The table lists the effective electron mass and band gap of 7 crystals of four elements, which we calculate with PBE in FLEUR. Before these calculations, the crystal structures are relaxed with PBE+D3(BJ). The calculations do not produce the mean atomic mass, which follows from the chemical formula.

| crystal | structure | electron mass (mₑ) | band gap (eV) | mean atomic mass (u) |
|---|---|---|---|---|
| Ca2H2BrCl | P4mm | 0.7 | 4.0 | 32.92 |
| LiInNCl | R3m | 0.2 | 1.1 | 42.80 |
| YCuCl2F2 | P4mm | 0.4 | 0.8 | 43.56 |
| ZrHf3Se2S6 | Pm | 0.5 | 0.6 | 81.42 |
| ScSbTeSe2 | R3m | 0.6 | 0.5 | 90.45 |
| BiAsTeSe2 | R3m | 0.1 | 0.4 | 113.89 |
| BiSbTeSe2 | R3m | 0.1 | 0.4 | 123.26 |

The band gap mostly decreases as the mean atomic mass increases: a higher mean atomic mass usually comes with a smaller band gap. Averaged over the 4 crystals that contain selenium, the band gap is 0.5 eV, compared with 2.0 eV for the rest.

Band gaps calculated with PBE are usually smaller than measured ones.